In this section I turn to 8 films with (11-20) faces that contain arsenic. Their band gap, ionisation energy and surface energy, as listed below, come from calculations with PBEsol that I carried out in Quantum ESPRESSO.

```
crystal             crystal structure   film  band gap (eV)  ionisation energy (eV)  surface energy (J/m²)
In5SbAs4(11-20)                   R3m  6.6 Å            0.3                    4.85                   0.53
In5SbAs3P(11-20)                  R3m  6.5 Å            0.4                    4.91                   0.54
AlIn4As5(11-20)                   R3m  6.4 Å            0.4                    5.04                   0.61
Al3Ga2SbAs4(11-20)                R3m  8.2 Å            0.8                    5.08                   0.66
Ga2In2SbAs3(11-20)                R3m  4.2 Å            1.4                    5.09                   0.45
Ga3In2As4P(11-20)                 R3m  4.1 Å            1.6                    5.27                   0.51
Al4AsP3(11-20)                    R3m  9.8 Å            0.8                    5.58                   0.93
AlGa4AsP4(11-20)                  R3m  3.9 Å            1.8                    5.59                   0.69
```

I find that ionisation energy and band gap tend to rise together: where the ionisation energy is higher, the band gap is usually larger as well. A counterexample: Al4AsP3(11-20) (ionisation energy 5.58 eV, band gap 0.8 eV) and Ga2In2SbAs3(11-20) (ionisation energy 5.09 eV, band gap 1.4 eV). The ionisation energy of Al4AsP3(11-20) is higher, yet its band gap is smaller.